### Films that contain fluorine, electron affinity and minimum direct gap

For 8 films that contain fluorine, electron affinity and minimum direct gap were calculated with PBEsol+D3(BJ) in SIESTA 5.4.2, and the table gives the results.

| crystal | crystal structure | film | electron affinity (eV) | minimum direct gap (eV) |
|---|---|---|---|---|
| SrF2(111) | fluorite | 6.7 Å | 0.41 | 7.08 |
| RbLaF4(11-20) | R-3m | 4.2 Å | 0.62 | 6.41 |
| LaOF(0001) | R-3m | 6.7 Å | 0.91 | 4.73 |
| LuOF(0001) | R-3m | 12.4 Å | 1.85 | 4.78 |
| LaAgF4(11-20) | R-3m | 6.2 Å | 2.31 | 2.88 |
| RbAgF2(001) | – | 11 Å, Ag at the surface | 4.46 | 2.62 |
| KSbF6(001) | Fm-3m | 13.6 Å | 4.54 | 4.74 |
| ZnHgF4(100) | Cmmm | 14.0 Å | 6.03 | 1.86 |

Crystals with a larger minimum direct gap mostly have a smaller electron affinity. KSbF6(001) and LaAgF4(11-20) go against this tendency. The minimum direct gap of KSbF6(001) is 4.74 eV and that of LaAgF4(11-20) is 2.88 eV, but the electron affinity of KSbF6(001), 4.54 eV, is larger than that of LaAgF4(11-20), 2.31 eV. With minimum direct gap 4.78 eV for LuOF(0001) and 4.74 eV for KSbF6(001), the two are close, yet their electron affinities differ clearly: 1.85 eV against 4.54 eV. Of all entries, ZnHgF4(100) has the largest electron affinity (6.03 eV) and SrF2(111) the smallest (0.41 eV).